Calculated values of band gaps for 8 crystals of space group P6_3/m follow. Method: B3LYP, program: VASP. All geometries come from a prior relaxation with PBEsol. The mean atomic mass is not a calculated result. It follows from the formula.

| crystal | band gap (eV) | mean atomic mass (u) |
|---|---|---|
| ScH3O3 | 6.563 | 14 |
| YH3O3 | 6.075 | 20 |
| Si3N4 | 6.295 | 20 |
| InH3O3 | 4.546 | 24 |
| Ge3N4 | 3.987 | 39 |
| Sr3AlN3 | 1.926 | 47 |
| Sn3N4 | 1.740 | 59 |
| Sr3InN3 | 1.730 | 60 |

The band gap is largest for ScH3O3 at 6.563 eV and smallest for Sr3InN3 at 1.730 eV. A larger band gap tends to go with a lower mean atomic mass in this set. Band gap down the group, one element varied: Si3N4 6.295 eV, Ge3N4 3.987 eV, Sn3N4 1.740 eV. Each step is a decrease.